Table of band gap, ionisation energy and electron affinity: films that contain iodine

The table below lists the band gap, ionisation energy and electron affinity of 17 films that contain iodine, all calculated with PBEsol in GPAW 26.7.0.

```
crystal          crystal structure                     film  band gap (eV)  ionisation energy (eV)  electron affinity (eV)
CsI(001)                 rock salt                   11.5 Å           3.95                   5.473                    1.53
Ba3ICl5(10-10)                   –   14 Å, I at the surface           3.51                   6.423                    2.91
CsTlICl(110)                  P4mm                    6.8 Å           3.24                   4.897                    1.66
RbI(110)                 CsCl type                   12.3 Å           3.20                   4.975                    1.77
CsICl2(10-10)                 R-3m                    3.6 Å           2.89                   6.619                    3.73
Cs2NaScI6(110)               Fm-3m                    8.4 Å           2.46                   5.809                    3.35
Zn2PI(11-20)                  P3m1                    6.0 Å           2.07                   5.592                    3.52
K2In3I5(001)                     –   12 Å, K at the surface           1.97                   4.367                    2.39
CsI3(010)                     Pnma                   13.6 Å           1.84                   5.664                    3.83
LuCuIN(11-20)                 P3m1                    3.7 Å           1.75                   4.297                    2.54
Na3Ag2I5(110)                    –  11 Å, Ag at the surface           1.74                   6.262                    4.53
Cs2TeI6(111)                 Fm-3m                    6.7 Å           1.64                   5.786                    4.14
Mg2AsI(11-20)                  R3m                    6.6 Å           1.37                   4.930                    3.56
In2IBr(010)                   Amm2                    9.3 Å           1.33                   5.001                    3.67
PtI2(010)                   P2_1/c                    8.5 Å           0.60                   5.537                    4.93
Cs2SnI4Br2(110)               Imm2                   13.2 Å           0.54                   5.692                    5.16
SrCaSbI(110)                P4/mmm                   16.5 Å           0.22                   3.460                    3.24
```

The electron affinities range from 1.53 eV for CsI(001) to 5.16 eV for Cs2SnI4Br2(110). In general, the electron affinity falls as the band gap rises, though not in every case. A case that does not fit is the comparison of CsI3(010) (band gap 1.84 eV, electron affinity 3.83 eV) with SrCaSbI(110) (band gap 0.22 eV, electron affinity 3.24 eV), where the larger band gap is accompanied by a larger electron affinity. LuCuIN(11-20) and Na3Ag2I5(110) have nearly the same band gap (1.75 eV and 1.74 eV) but clearly different electron affinities (2.54 eV and 4.53 eV).